Below are 7 sheets that contain yttrium with their energy above the bulk, minimum direct gap and ionisation energy, all computed at the PBE+D3(BJ) level using GPAW.

\begin{tabular}{lrrrr}
\hline
crystal & form & energy above the bulk (J/m²) & minimum direct gap (eV) & ionisation energy (eV) \\
\hline
Y2Se3 & single layer & 0.332 & 2.488 & 6.668 \\
YSbI6 & single layer & 0.205 & 2.768 & 6.238 \\
YBiI6 & 2 layers & 0.210 & 2.989 & 6.432 \\
YIO & 3 layers & 0.304 & 3.723 & 6.254 \\
YBr3 & 3 layers & 0.180 & 3.755 & 7.359 \\
YScCl6 & single layer & 0.168 & 4.152 & 8.229 \\
YCl3 & 2 layers & 0.161 & 4.811 & 8.274 \\
\hline
\end{tabular}

The largest minimum direct gap in the table belongs to YCl3 (4.811 eV), the smallest to Y2Se3 (2.488 eV). Broadly, a higher energy above the bulk goes with a smaller minimum direct gap in this set. Compare YIO and YSbI6: YIO has the higher energy above the bulk, 0.304 J/m² against 0.205 J/m², yet its minimum direct gap of 3.723 eV is larger than the 2.768 eV found for YSbI6.